We calculate the minimum optical phonon frequency, shear modulus and bulk modulus of 9 crystals that contain cadmium with PET-OMAD-S, using UPET, and collect the results in the table below. Unlike the other columns, the mean atomic mass comes directly from the formula rather than from the calculations.

```
crystal       structure  mean atomic mass (u)  min. optical phonon at Γ (cm⁻¹)  shear modulus (GPa)  bulk modulus (GPa)
Mg2Zn2CdS5        I-4m2                    45                             52.3                 22.1                  64
Cd4Si2GeSnN8         P1                    51                             83.7                 68.8                 155
Ti3CdC            Pm-3m                    54                            159.2                 93.6                 147
Mg2Cd2SeS3         Cmmm                    56                             56.1                 40.2                  74
CdO            wurtzite                    64                             48.2                 13.0                 102
Zn3Cd3Se5S         P3m1                    80                             23.8                 19.8                  57
Cd5Se4S             R3m                    91                             23.5                 14.8                  53
Cd3SnSe4         P4/mmm                    96                             28.8                 27.4                  64
ZnCd3Te4          P-4m2                   114                             34.2                 15.6                  42
```

The highest bulk modulus belongs to Cd4Si2GeSnN8, with 155 GPa. At the other end, the bulk modulus of ZnCd3Te4 is lowest, with 42 GPa. The minimum optical phonon frequency and the bulk modulus follow a common tendency, with a higher minimum optical phonon frequency generally going with a higher bulk modulus. Compared with Zn3Cd3Se5S, ZnCd3Te4 has a higher minimum optical phonon frequency (34.2 cm⁻¹ against 23.8 cm⁻¹) but a lower bulk modulus (42 GPa against 57 GPa), contrary to the trend. For the 3 crystals that contain zinc, we find a mean bulk modulus of 54 GPa. The remaining crystals average 99 GPa.